# Results: density of states near the Fermi level, density, formation energy and volume per atom for crystals of space group C2/m that contain gold

The table below lists the density of states near the Fermi level, density, formation energy and volume per atom of 9 crystals of space group C2/m that contain gold, which I calculated with PBEsol in the unnamed plane-wave code.

```json
[
  {"crystal": "In3Au2", "DOS within 0.2 eV of the Fermi level (states/eV per atom)": 0.4, "density (g/cm³)": 10.706, "formation energy (eV/atom)": -0.1215, "volume per atom (Å³)": 22.91},
  {"crystal": "In2Au3Sn", "DOS within 0.2 eV of the Fermi level (states/eV per atom)": 0.3, "density (g/cm³)": 12.486, "formation energy (eV/atom)": -0.1014, "volume per atom (Å³)": 20.82},
  {"crystal": "NiCuAu2Sn4", "DOS within 0.2 eV of the Fermi level (states/eV per atom)": 0.3, "density (g/cm³)": 10.428, "formation energy (eV/atom)": -0.2188, "volume per atom (Å³)": 19.73},
  {"crystal": "Cu3AuSn4", "DOS within 0.2 eV of the Fermi level (states/eV per atom)": 0.3, "density (g/cm³)": 9.252, "formation energy (eV/atom)": -0.1054, "volume per atom (Å³)": 19.35},
  {"crystal": "Ag2Au3Sn", "DOS within 0.2 eV of the Fermi level (states/eV per atom)": 0.2, "density (g/cm³)": 14.300, "formation energy (eV/atom)": -0.0639, "volume per atom (Å³)": 17.91},
  {"crystal": "AgAu5", "DOS within 0.2 eV of the Fermi level (states/eV per atom)": 0.3, "density (g/cm³)": 17.855, "formation energy (eV/atom)": -0.0259, "volume per atom (Å³)": 16.94},
  {"crystal": "AgAu3", "DOS within 0.2 eV of the Fermi level (states/eV per atom)": 0.3, "density (g/cm³)": 17.167, "formation energy (eV/atom)": -0.0371, "volume per atom (Å³)": 16.90},
  {"crystal": "CoAu2Rh", "DOS within 0.2 eV of the Fermi level (states/eV per atom)": 1.2, "density (g/cm³)": 15.676, "formation energy (eV/atom)": 0.2690, "volume per atom (Å³)": 14.72},
  {"crystal": "GaInAu2O4", "DOS within 0.2 eV of the Fermi level (states/eV per atom)": 0.1, "density (g/cm³)": 10.066, "formation energy (eV/atom)": -1.0870, "volume per atom (Å³)": 13.25}
]
```

CoAu2Rh has the highest formation energy in the table, 0.2690 eV/atom, and GaInAu2O4 has the lowest formation energy, -1.0870 eV/atom. As a rule in this table, a higher formation energy goes together with a higher density. One pair that does not fit is Cu3AuSn4 (formation energy -0.1054 eV/atom, density 9.252 g/cm³) and NiCuAu2Sn4 (formation energy -0.2188 eV/atom, density 10.428 g/cm³). The formation energy of Cu3AuSn4 is higher, and still its density is lower.